The table holds calculated linear thermal expansion coefficient at 300 K, elastic constant C44 and entropy at 298 K. It covers 8 crystals of space group I-42m. The calculations used PBEsol in VASP 6.6.1.

```
crystal     linear thermal expansion at 300 K (×10⁻⁶/K)  C44 (GPa)  entropy at 298 K (J/(K·mol of atoms))
Cs2HgSnTe4                                        27.94       5.21                                  53.29
Cs3TaO8                                           35.10       8.36                                  30.59
Cu2HgSiTe4                                         7.93      31.43                                  41.69
In4SbAs3                                           4.79      32.73                                  40.76
ZnCu2SiSe4                                         7.59      41.48                                  34.86
AlGa2InAs4                                         5.01      47.72                                  33.51
Al3InP4                                            2.88      54.87                                  24.12
Ga3InP4                                            4.65      59.72                                  28.00
```

There is a negative tendency. Where the elastic constant C44 is higher, the linear thermal expansion coefficient at 300 K is mostly smaller. Compare Cs3TaO8 and Cs2HgSnTe4. The elastic constant C44 of Cs3TaO8 is higher: 8.36 GPa against 5.21 GPa. But its linear thermal expansion coefficient at 300 K is larger: 35.10 ×10⁻⁶/K against 27.94 ×10⁻⁶/K. Of all entries, Ga3InP4 has the highest elastic constant C44: 59.72 GPa. At the other end is Cs2HgSnTe4, with 5.21 GPa.